Below are Debye temperature, entropy at 298 K and heat capacity at 300 K for 11 crystals of space group R-3m, as obtained from calculations with PBEsol in Quantum ESPRESSO 7.5.

| crystal | elastic Debye temperature (K) | entropy at 298 K (J/(K·mol of atoms)) | isobaric heat capacity at 300 K (J/(K·mol of atoms)) |
|---|---|---|---|
| Ti2TaB6 | 952.8 | 10.85 | 15 |
| KTlO2 | 285.9 | 28.51 | 23 |
| Sr2IN | 263.0 | 37.08 | 24 |
| Y2MgB6 | 813.4 | 14.55 | 18 |
| RbLaSe2 | 209.5 | 44.27 | 25 |
| Y2HfB6 | 765.3 | 14.68 | 18 |
| KLaO2 | 356.2 | 28.69 | 23 |
| Ca2PCl | 351.1 | 32.38 | 24 |
| CaSi2 | 522.8 | 24.87 | 22 |
| RbTlO2 | 251.2 | 31.39 | 23 |
| NaTlO2 | 320.0 | 26.67 | 23 |

Crystals with a higher Debye temperature tend to have a lower entropy at 298 K. Compared with NaTlO2, KLaO2 has a higher Debye temperature (356.2 K against 320.0 K) but a higher entropy at 298 K (28.69 J/(K·mol of atoms) against 26.67 J/(K·mol of atoms)), contrary to the tendency. The comparison of Ca2PCl with KTlO2 runs against the tendency too: Debye temperature is 351.1 K for Ca2PCl and 285.9 K for KTlO2, so Ca2PCl has the higher Debye temperature, but entropy at 298 K is 32.38 J/(K·mol of atoms) for Ca2PCl and 28.51 J/(K·mol of atoms) for KTlO2, which makes it higher for Ca2PCl. The highest Debye temperature in the table belongs to Ti2TaB6 (952.8 K), the lowest to RbLaSe2 (209.5 K).